## Computed density of states near the Fermi level, mean nearest-neighbour distance and density of crystals that contain germanium

Here are 11 crystals that contain germanium with their density of states near the Fermi level, mean nearest-neighbour distance and density, calculated with optB88-vdW using SIESTA. As for the mean atomic mass, that is taken from the formula rather than calculated. One caveat: calculations like these can't show that every crystal here can be made, and some exist only on paper.

| crystal | structure | DOS within 0.2 eV of the Fermi level (states/eV per atom) | mean nearest-neighbour distance (Å) | mean atomic mass (u) | density (g/cm³) |
|---|---|---|---|---|---|
| Si4Ge2SnC3 | R3m | 0.149 | 2.117 | 41 | 4.4 |
| Si6GeC | Cm | 0.085 | 2.180 | 32 | 2.8 |
| GeSn4C3 | P3m1 | 0.206 | 2.293 | 73 | 6.1 |
| Fe2GeP | P-6m2 | 1.013 | 2.319 | 54 | 6.9 |
| NiRu3Si3Ge | Pm | 0.435 | 2.421 | 65 | 7.7 |
| LiScZn4Ge4 | P4mm | 0.339 | 2.590 | 60 | 5.3 |
| HfNbSiGe | P2_1/m | 0.451 | 2.602 | 93 | 9.0 |
| CuGe | P6/mmm | 0.420 | 2.607 | 68 | 6.7 |
| Ga2Ge2Se5 | P-3m1 | 0.135 | 2.695 | 76 | 5.4 |
| Na6ZnGe2 | C2/m | 0.084 | 2.847 | 39 | 2.6 |
| In3Ge2 | R-3m | 0.474 | 3.188 | 98 | 6.4 |

In terms of density of states near the Fermi level, the range runs from 0.084 states/eV per atom for Na6ZnGe2 up to 1.013 states/eV per atom for Fe2GeP. Where the density is higher, the density of states near the Fermi level tends to be higher too. NiRu3Si3Ge and In3Ge2 go the other way. The density is 7.7 g/cm³ for NiRu3Si3Ge and 6.4 g/cm³ for In3Ge2, so higher for NiRu3Si3Ge, but the density of states near the Fermi level of NiRu3Si3Ge is lower, 0.435 states/eV per atom against 0.474 states/eV per atom. On average, the density of states near the Fermi level is 0.147 states/eV per atom for the 3 crystals that contain carbon and 0.419 states/eV per atom for the others.